# Values of Debye temperature and elastic constant C33 for crystals of space group R3m

Each row of the table is one of 7 crystals of space group R3m. The columns hold Debye temperature and elastic constant C33, and these were computed in the unnamed code with PBEsol.

```
crystal,elastic Debye temperature (K),C33 (GPa)
MgInAsSe,235,82.8
Mg2Zn5Te6S,210,89.4
Al7Sb2As4P,357,132.5
Si9Ge5,488,178.0
VGa3O7,487,234.3
TaGeC2,438,358.4
Sc3GaInN5,648,398.7
```

The elastic constant C33 is highest for Sc3GaInN5 (398.7 GPa) and lowest for MgInAsSe (82.8 GPa). The Debye temperature and the elastic constant C33 tend to move together. A crystal with a higher Debye temperature usually has a higher elastic constant C33 as well. Not every pair fits. Compare Si9Ge5 (Debye temperature 488 K, elastic constant C33 178.0 GPa) with TaGeC2 (Debye temperature 438 K, elastic constant C33 358.4 GPa). The Debye temperature is higher for Si9Ge5, and yet the elastic constant C33 is lower. Not every crystal in this list is known to be makeable. Calculations like these do not settle that question, and some of the crystals exist only on paper.